I ran PBEsol calculations in VASP 6.6.1 for 11 crystals of four elements, and the table below gives the density and formation energy that came out of them.

```
crystal      structure  density (g/cm³)  formation energy (eV/atom)
ZrHfNb2W2         Pmma             12.2                      -0.033
Na2Mg2CS          Pmm2              1.9                      -0.056
Cd2Hg4Te3S3       P3m1              7.0                      -0.252
NbAlWC           P-3m1              9.6                      -0.314
NbAlCoNi          Pmmm              7.7                      -0.326
HfTaPt2Te8        P2/m              9.2                      -0.338
W2SeS6O3          Cmmm              4.5                      -0.353
MgZnCd2Te4        P3m1              5.3                      -0.474
Zr2TaNbN4       P2_1/m              9.6                      -1.606
RbLiTa2O6          R3m              7.2                      -2.678
Ca2TaInO6         I4/m              6.2                      -2.737
```

As far as this table goes, the formation energy shows no clear dependence on the density. The formation energy ranges from -2.737 eV/atom for Ca2TaInO6 up to -0.033 eV/atom for ZrHfNb2W2.